# Table of mean nearest-neighbour distance and density, crystals that contain beryllium

Calculated values of mean nearest-neighbour distance and density follow for 11 crystals that contain beryllium. Method: MACE-MPA-0+D3(BJ). Program: MACE. Mean atomic mass is included for reference. It is derived from the formula alone.

| crystal | structure | mean nearest-neighbour distance (Å) | mean atomic mass (u) | density (g/cm³) |
|---|---|---|---|---|
| ZnBe3Te4 | R3m | 2.46 | 75.35 | 5.3 |
| BeTe | wurtzite | 2.44 | 68.31 | 5.0 |
| BeSnAs2 | R3m | 2.37 | 69.39 | 5.2 |
| Zn3BeCd4S8 | Pm | 2.32 | 56.95 | 4.4 |
| ZnBe3Se4 | R3m | 2.24 | 51.04 | 4.6 |
| BeSe | wurtzite | 2.24 | 43.99 | 4.2 |
| Zn3BeO4 | P3m1 | 1.85 | 33.64 | 5.1 |
| Mg2ZnBe2O5 | Imm2 | 1.76 | 21.20 | 3.7 |
| BeO | wurtzite | 1.64 | 12.51 | 3.0 |
| BeO | P4_2/mnm | 1.61 | 12.51 | 2.9 |
| BeF2 | P3_121 | 1.56 | 15.67 | 2.2 |

In most cases, a higher mean atomic mass goes with a larger mean nearest-neighbour distance. The trend fails for BeF2 and BeO (wurtzite). Of the two, BeF2 has the higher mean atomic mass, at 15.67 u against 12.51 u. Yet its mean nearest-neighbour distance of 1.56 Å is smaller than the 1.64 Å of BeO (wurtzite). ZnBe3Te4 has the largest mean nearest-neighbour distance in the table, at 2.46 Å. BeF2 has the smallest, at 1.56 Å.